Crystals that contain boron and their calculated mean nearest-neighbour distance, formation energy and effective hole mass

Calculations with r2SCAN in VASP yielded the mean nearest-neighbour distance, formation energy and effective hole mass of 19 crystals that contain boron, which are listed below.

| crystal | structure | mean nearest-neighbour distance (Å) | formation energy (eV/atom) | hole mass (mₑ) |
|---|---|---|---|---|
| Al2PbB2O7 | R32 | 1.5508 | -2.7151 | 3.2 |
| RbZn2BBr2O3 | R32 | 1.9577 | -1.9820 | 2.1 |
| Ca3BBr3N2 | R32 | 2.2202 | -1.9315 | 3.1 |
| Al5BN6 | R3 | 1.7609 | -1.4970 | 0.7 |
| Al5B2N7 | R3m | 1.7441 | -1.3137 | 0.8 |
| AlGaB2N4 | Amm2 | 1.6958 | -0.9155 | 0.6 |
| ScB3N4 | P-43m | 1.6953 | -0.7613 | 1.6 |
| Al2B3P2N3 | Cm | 1.7141 | -0.6790 | 0.4 |
| B4PN3 | Pm | 1.6279 | -0.6397 | 0.3 |
| AlGa2BP2N2 | Pm | 1.8633 | -0.4751 | 0.3 |
| B2PN | Pmn2_1 | 1.6817 | -0.3876 | 0.4 |
| Al2In2BP5 | Cm | 2.2538 | -0.3819 | 0.3 |
| Al2InBP4 | Cm | 2.2077 | -0.3359 | 0.4 |
| B5P3N2 | R3m | 1.7396 | -0.3151 | 0.3 |
| B8SbAsP6 | Amm2 | 1.9797 | -0.2917 | 0.3 |
| AlB3As2N2 | Cm | 1.7756 | -0.2640 | 0.3 |
| Ga2BAsP2 | I-4m2 | 2.2278 | -0.2444 | 0.2 |
| Al2In4B2SbAs7 | Amm2 | 2.3478 | -0.1748 | 0.1 |
| In3BN4 | Pm | 1.8636 | -0.0709 | 0.2 |

The formation energy ranges from -2.7151 eV/atom for Al2PbB2O7 to -0.0709 eV/atom for In3BN4. As a rule, though not without exceptions, crystals whose formation energy is higher have a smaller effective hole mass. Not all crystals follow this pattern. The formation energy is higher for Al2InBP4 (-0.3359 eV/atom) than for B4PN3 (-0.6397 eV/atom), whereas the effective hole mass of Al2InBP4 (0.4 mₑ) is larger than that of B4PN3 (0.3 mₑ). Separating the 9 crystals that contain phosphorus from the others gives mean values of the formation energy of -0.4167 eV/atom and -1.1626 eV/atom, respectively.